For 16 crystals of space group Pmmm, the net spin moments per atom given here come from PBEsol calculations run in FLEUR. All crystal structures are those relaxed with PBE before the present runs. The formula alone fixes the mean atomic mass, so this column is not a computed result. Calculations of this kind do not show whether all of these crystals can be made. Some of them exist only on paper.

| crystal | net moment per atom (μB) | mean atomic mass (u) |
|---|---|---|
| TiNbV2O8 | 0.229 | 30.9 |
| NbCr3C4 | 0.491 | 37.1 |
| MgMn2Al4Ni | 0.547 | 37.6 |
| Fe3Ni3Si2 | 0.806 | 50.0 |
| IrRu2MoO8 | 0.073 | 51.5 |
| Mn2AlGa | 1.207 | 51.6 |
| MnFeNi2 | 1.862 | 57.0 |
| FeCoNiPt | 1.421 | 92.1 |
| CoAgRu2 | 0.249 | 92.2 |
| Mn2HgGe | 1.494 | 95.8 |
| Mn2PdPt | 2.217 | 102.8 |
| Fe2Co3Pt3 | 1.520 | 109.2 |
| CrFePt2 | 0.000 | 124.5 |
| FeNi2Pt3 | 0.918 | 126.4 |
| CoAgW2 | 0.135 | 133.6 |
| FePt2Re | 0.000 | 158.1 |

Averaged over the 5 crystals that contain manganese, the net spin moment per atom is 1.465 μB, compared with 0.531 μB for the rest. The table gives no sign of a systematic relation between net spin moment per atom and mean atomic mass.